# Density, density of states near the Fermi level, elastic constant C12 and minimum optical phonon frequency of crystals of two elements

The table lists density, density of states near the Fermi level, elastic constant C12 and minimum optical phonon frequency for 11 crystals of two elements. All values were calculated with PBEsol in VASP.

```
crystal     structure  density (g/cm³)  DOS within 0.2 eV of the Fermi level (states/eV per atom)  C12 (GPa)  min. optical phonon at Γ (cm⁻¹)
Mg2Cu    antifluorite            3.100                                                        0.5       33.2                           194.50
Sn2Pb    antifluorite            7.515                                                        0.4       45.5                            70.99
Al5Mo             R32            4.210                                                        0.3       56.9                           168.44
TaZn3      Cu3Au type           10.801                                                        0.3      109.9                           135.71
V3Cu            Pm-3n            7.137                                                        1.6      121.4                           144.67
Nb3Rh           Pm-3n            9.524                                                        0.8      123.8                           108.42
TiAl         I4_1/amd            3.892                                                        0.6      146.4                           201.92
ZnNi3      Cu3Au type            9.172                                                        1.0      172.4                           186.66
NbCo3      Cu3Au type            9.736                                                        1.0      193.2                           191.35
Pt3Sn      Cu3Au type           18.187                                                        0.3      193.9                            91.09
Ta3Cu2          P-3m1           13.651                                                        0.7      212.5                            67.00
```

Sorting by density roughly sorts by elastic constant C12 too. The crystals with a higher density mostly show a higher elastic constant C12. Compare Sn2Pb with TiAl. The density of Sn2Pb is higher, at 7.515 g/cm³ against 3.892 g/cm³. The elastic constant C12 of Sn2Pb is lower, at 45.5 GPa against 146.4 GPa. This breaks the trend. For elastic constant C12, Ta3Cu2 leads with 212.5 GPa. Mg2Cu comes last with 33.2 GPa.